Calculated volume per atom, band gap on the k-point mesh and maximum atomic spin moment of crystals of space group Pmn2_1

Listed here are 11 crystals of space group Pmn2_1 together with their volume per atom, band gap on the k-point mesh and maximum atomic spin moment, as calculated in VASP at the PBE+U level. Zero stands for any gap under 0.1 eV.

| crystal | volume per atom (Å³) | gap on the k-point mesh (eV) | max. spin moment of an atom (μB) |
|---|---|---|---|
| Mg2Mn2CrO8 | 10.64 | 1.29 | 3.1 |
| KVCrO5 | 15.45 | 0.50 | 2.1 |
| Li2CrSiO5 | 10.20 | 1.25 | 2.1 |
| RbTaV3O9 | 13.29 | 1.50 | 1.1 |
| Mg2MnCr2O8 | 10.72 | 0.58 | 3.1 |
| MnAg5O4 | 15.38 | 0.00 | 3.8 |
| CaScMn2O6 | 10.75 | 0.00 | 3.6 |
| CoCu2SiO4 | 11.56 | 0.43 | 2.7 |
| EuBe2Si2O7 | 11.13 | 3.17 | 6.7 |
| Eu6BrCl3O4 | 26.16 | 0.26 | 6.8 |
| NaGdTi2O6 | 11.49 | 2.42 | 6.8 |

Knowing the volume per atom of a crystal in this set gives little indication of its maximum atomic spin moment. CoCu2SiO4 and NaGdTi2O6 have almost the same volume per atom (11.56 Å³ and 11.49 Å³) but clearly different values of maximum atomic spin moment (2.7 μB and 6.8 μB).